## A look at ionisation energy, band gap and electron affinity in films that contain antimony

For 14 films that contain antimony, the ionisation energy, band gap and electron affinity listed here come from calculations with HSE06, carried out in VASP. These calculations started from structures already relaxed with PBE.

```
crystal             crystal structure                    film  ionisation energy (eV)  band gap (eV)  electron affinity (eV)
Al5SbAs3P(010)                   Imm2                   6.1 Å                   5.338          0.427                    4.91
Sb2Te2Se(010)                      Pm                  14.7 Å                   5.202          0.731                    4.47
AlInSbAs(11-20)                   R3m                   6.6 Å                   5.348          0.901                    4.45
GaIn2Sb2As(11-20)                P3m1                   6.7 Å                   5.127          0.879                    4.25
TlSbTe2(11-20)                   R-3m                  11.2 Å                   4.583          0.340                    4.24
GaInSbAs(11-20)                  P3m1                   6.6 Å                   5.426          1.312                    4.11
Al2Ga2SbAs3(11-20)                R3m                  10.4 Å                   5.363          1.312                    4.05
Al2SbP(110)                         –  8 Å, Sb at the surface                   4.800          0.764                    4.04
Al2SbAs(11-20)                    R3m                  12.7 Å                   5.383          1.355                    4.03
Ga3Sb2P(100)                    I-4m2                   8.5 Å                   4.955          1.029                    3.93
AlGa2SbP2(11-20)                 P3m1                   8.1 Å                   5.472          1.618                    3.85
Ga2SbAs(11-20)                   P3m1                   8.5 Å                   5.297          1.669                    3.63
AlGaSbP(11-20)                   P3m1                   8.3 Å                   5.459          1.852                    3.61
InSb(110)                 zinc blende                   4.7 Å                   5.210          1.681                    3.53
```

Broadly speaking, a larger electron affinity goes hand in hand with a smaller band gap in this table. The trend does not always hold. Sb2Te2Se(010) has a larger electron affinity than TlSbTe2(11-20) (4.47 eV against 4.24 eV), yet its band gap is larger: 0.731 eV compared with 0.340 eV. Another counterexample comes from AlInSbAs(11-20) and Al2SbP(110). Although AlInSbAs(11-20) has a larger electron affinity (4.45 eV versus 4.04 eV), its band gap is larger than that of Al2SbP(110), at 0.901 eV against 0.764 eV. A mean band gap of 1.382 eV for the 7 crystals that contain gallium stands against 0.886 eV for all the others.